### Density of states near the Fermi level and distance to the site's neighbours of point defects in crystals that contain tantalum

The data set covers 9 point defects in crystals that contain tantalum. For each of them it gives the density of states near the Fermi level and distance to the site's neighbours, calculated with r2SCAN using VASP 6.6.1.

```
crystal    crystal structure                      defect  DOS within 0.4 eV of the Fermi level (states/eV per atom)  mean distance to neighbours (Å)
TaWMo2                  P2/m                      25% Zr                                                      0.491                            2.801
TaNbN2                 P-3m1                     16.7% O                                                      0.329                            2.313
HfTaC2                    Cm                     8.33% N                                                      0.254                            2.282
Ta2VC3                I4/mmm                      25% Sc                                                      0.415                            2.218
Ta2VN3                   P-6                    16.7% Hf                                                      0.164                            2.179
TaN                  WC type                      25% Nb                                                      0.053                            2.236
Ta                       bcc  Sc-doped, cell of 32 atoms                                                      1.308                            2.929
Zr2TaNbN4               Pmm2  Bi-doped, cell of 32 atoms                                                      0.334                            2.412
TaWN2                   Pmm2                     12.5% O                                                      0.369                            2.283
```

At the top end of the density of states near the Fermi level range stands Sc-doped Ta with 1.308 states/eV per atom. The bottom end is TaN with 25% Nb with 0.053 states/eV per atom. As a tendency, distance to the site's neighbours and density of states near the Fermi level rise together. Entries with a larger distance to the site's neighbours generally show a higher density of states near the Fermi level. For TaNbN2 with 16.7% O and Ta2VC3 with 25% Sc the tendency is reversed: distance to the site's neighbours 2.313 Å against 2.218 Å, density of states near the Fermi level 0.329 states/eV per atom against 0.415 states/eV per atom, so TaNbN2 with 16.7% O has the larger distance to the site's neighbours but the lower density of states near the Fermi level. Of the entries, 5 contain nitrogen. Their mean density of states near the Fermi level is 0.250 states/eV per atom, while the remaining crystals average 0.617 states/eV per atom.